## Net spin moment per atom, formation energy and volume per atom of crystals of three elements

For 7 crystals of three elements, the table gives the net spin moment per atom, formation energy and volume per atom. These values come from calculations with RPBE, carried out in SIESTA 5.4.2. The column for mean atomic mass is determined by the formula alone, not by the calculations.

```
crystal                    net moment per atom (μB)  mean atomic mass (u)  formation energy (eV/atom)  volume per atom (Å³)
RbNiF3 (cubic perovskite)                      0.00                 40.23                      -2.336                  14.7
TlNiF3 (cubic perovskite)                      0.00                 64.01                      -1.876                  14.8
BaCo2As2 (I4/mmm)                              0.24                 81.01                      -0.566                  20.8
FeNiPt2 (P4/mmm)                               1.11                126.17                      -0.211                  14.1
Fe2Pd9Pt (P4/mmm)                              0.78                105.38                      -0.109                  15.3
Fe2Ni9Pt (P4/mmm)                              1.00                 69.58                      -0.089                  11.8
Fe2BSb (P2_1)                                  0.99                 61.06                       0.249                  14.6
```

The mean net spin moment per atom is 0.97 μB for the 4 crystals that contain iron and 0.08 μB for all the others. There is a tendency here: where the formation energy is higher, the net spin moment per atom is mostly larger as well. One exception is Fe2BSb compared with FeNiPt2. Although the formation energy of Fe2BSb is higher, at 0.249 eV/atom against -0.211 eV/atom, its net spin moment per atom of 0.99 μB is smaller than the 1.11 μB of FeNiPt2.

RPBE usually gives volumes slightly larger than measured, and so densities that are slightly too low.